**Crystals with the cubic perovskite structure that contain oxygen: density of states near the Fermi level, lattice parameter a and Poisson's ratio**

The table below lists the density of states near the Fermi level, lattice parameter a and Poisson's ratio of 9 crystals with the cubic perovskite structure that contain oxygen. All values were calculated with PBE in CP2K.

```
crystal  DOS within 0.2 eV of the Fermi level (states/eV per atom)   a (Å)  Poisson's ratio
CuWO3                                                         0.24  3.8782             0.41
AgWO3                                                         0.23  3.9158             0.37
CaTaO3                                                        0.23  4.0036             0.35
CaNbO3                                                        0.24  4.0256             0.33
BaMoO3                                                        0.40  4.0881             0.28
BaTaO3                                                        0.24  4.1154             0.27
BaNbO3                                                        0.25  4.1456             0.27
BaRuO3                                                        0.45  4.0714             0.25
BaVO3                                                         0.38  3.9823             0.22
```

The Poisson's ratio and the density of states near the Fermi level tend to move in opposite directions here: a higher Poisson's ratio usually comes with a lower density of states near the Fermi level. The trend does not hold for CuWO3 and CaTaO3. The Poisson's ratio is 0.41 for CuWO3 and 0.35 for CaTaO3, while the density of states near the Fermi level is 0.24 states/eV per atom and 0.23 states/eV per atom respectively, so the density of states near the Fermi level of CuWO3 is higher. The mean Poisson's ratio is 0.26 for the 5 crystals that contain barium and 0.36 for all others.